## Results for crystals that contain tin: density, density of states near the Fermi level and volume per atom

The table below lists the density, density of states near the Fermi level and volume per atom of 9 crystals that contain tin, as they were calculated with r2SCAN in VASP. The mean atomic mass listed in the table followed from the formula alone, not from the calculations.

| crystal | structure | density (g/cm³) | DOS within 0.2 eV of the Fermi level (states/eV per atom) | mean atomic mass (u) | volume per atom (Å³) |
|---|---|---|---|---|---|
| CdSnAsP | R3m | 5.1 | 0.058 | 84.3 | 27.179 |
| Ca2SnPBr3 | P4/mmm | 3.8 | 0.075 | 67.1 | 29.587 |
| Si3Sn5 | P3m1 | 4.8 | 0.108 | 84.7 | 29.157 |
| CuSn | R-3m | 8.1 | 0.346 | 91.1 | 18.626 |
| NiCu2Sn | Heusler | 9.3 | 0.404 | 76.1 | 13.535 |
| HfGeSnC | R3m | 8.1 | 0.417 | 95.5 | 19.681 |
| Ti3Ge3SnC | Cm | 6.1 | 0.516 | 61.5 | 16.660 |
| In4Ni5Sn | Cm | 8.7 | 0.639 | 87.1 | 16.552 |
| Cr3Sn | Pm-3n | 8.5 | 0.895 | 68.7 | 13.393 |

- The density of states near the Fermi level ranged from 0.058 states/eV per atom for CdSnAsP to 0.895 states/eV per atom for Cr3Sn.
- The density of states near the Fermi level and the volume per atom largely ran against each other: a higher density of states near the Fermi level usually came with a smaller volume per atom.
- An exception was found in Ti3Ge3SnC and NiCu2Sn. Although the density of states near the Fermi level was higher for Ti3Ge3SnC (0.516 states/eV per atom) than for NiCu2Sn (0.404 states/eV per atom), the volume per atom of Ti3Ge3SnC was larger: 16.660 Å³ against 13.535 Å³.